Crystals of space group R3m, with calculated elastic constant C13 and estimated Vickers hardness

Listed below are 12 crystals of space group R3m together with their elastic constant C13 and estimated Vickers hardness. The values come from PET-OMat-S calculations performed in UPET.

| crystal | C13 (GPa) | estimated Vickers hardness (GPa) |
|---|---|---|
| AlIn4Sb5 | 23.68 | 3 |
| Al4GaSb5 | 24.52 | 4 |
| AlGa4Sb3P2 | 25.00 | 5 |
| AlGa6Sb3As4 | 24.75 | 5 |
| Al4GaAs5 | 31.48 | 6 |
| Al4GaP5 | 39.56 | 7 |
| Si9C | 49.55 | 9 |
| AlGa3InN5 | 74.01 | 14 |
| GaAlN2 | 71.83 | 17 |
| Al4GaN5 | 72.31 | 18 |
| Ge2SnN4 | 75.37 | 18 |
| B2PN | 87.01 | 28 |

The estimated Vickers hardnesses and elastic constants C13 broadly follow each other: where the estimated Vickers hardness is higher, the elastic constant C13 is mostly higher too. The trend does not hold for GaAlN2 and AlGa3InN5. Although the estimated Vickers hardness of GaAlN2 is higher (17 GPa compared with 14 GPa), its elastic constant C13 of 71.83 GPa is lower than the 74.01 GPa of AlGa3InN5.